## Summary of band gaps in crystals of space group P-1

The table lists the band gaps of 7 crystals of space group P-1, calculated with PBE in CP2K. Geometries were relaxed with r2SCAN before the runs reported here. No calculation is needed for the mean atomic mass, which the formula fixes. Usually, PBE gives band gaps smaller than those measured.

```
crystal        mean atomic mass (u)  band gap (eV)
NbAl9W2                          59           0.00
TaW12Mo                         177           0.00
MnCuO2                           38           0.70
Sc8Al2GaInN12                    32           0.76
CaCd3C4O12                       31           3.12
Ca3CdC4O12                       24           4.18
Al2SiO5                          20           5.71
```

Taken as a group, the 4 crystals that contain oxygen have a mean band gap of 3.43 eV, while the others have one of 0.25 eV. Broadly, a higher mean atomic mass goes with a smaller band gap in this set.